Computed Young's modulus and transverse speed of sound of crystals of space group Imm2

The values below were calculated, not measured. They cover Young's modulus and transverse speed of sound for 11 crystals of space group Imm2 and were obtained with PET-OMat-S in UPET. Unlike the other columns, the mean atomic mass followed directly from the formula.

\begin{tabular}{lrrr}
\hline
crystal & Young's modulus (GPa) & mean atomic mass (u) & transverse speed of sound (km/s) \\
\hline
Si2GeSnC2 & 151 & 45 & 3.6 \\
Ga2InSbN2 & 98 & 67 & 2.5 \\
GeSn5C4 & 150 & 71 & 3.1 \\
Ga2InSbP2 & 77 & 73 & 2.5 \\
InB2Sb3 & 96 & 84 & 2.5 \\
In2BSbAs2 & 82 & 85 & 2.4 \\
TiTa5C3N3 & 385 & 86 & 3.5 \\
Ga2InSbAs2 & 71 & 88 & 2.3 \\
TaNbAs2 & 230 & 106 & 3.0 \\
Ge2Pb5C3 & 66 & 122 & 1.8 \\
Hg3TeSeS & 38 & 140 & 1.4 \\
\hline
\end{tabular}

On the whole, a higher Young's modulus went with a higher transverse speed of sound in this table. In2BSbAs2 and Ga2InSbP2 did not fit the tendency. In2BSbAs2 had the higher Young's modulus, 82 GPa against 77 GPa, and still the lower transverse speed of sound, 2.4 km/s against 2.5 km/s. Of the crystals listed, Si2GeSnC2 had the highest transverse speed of sound, 3.6 km/s, and Hg3TeSeS the lowest transverse speed of sound, 1.4 km/s. Crystals that contain carbon, 4 in all, averaged 3.0 km/s in transverse speed of sound, against 2.4 km/s for the remaining ones. Calculations of this kind do not show whether all of these crystals can be made, and some of them exist only on paper.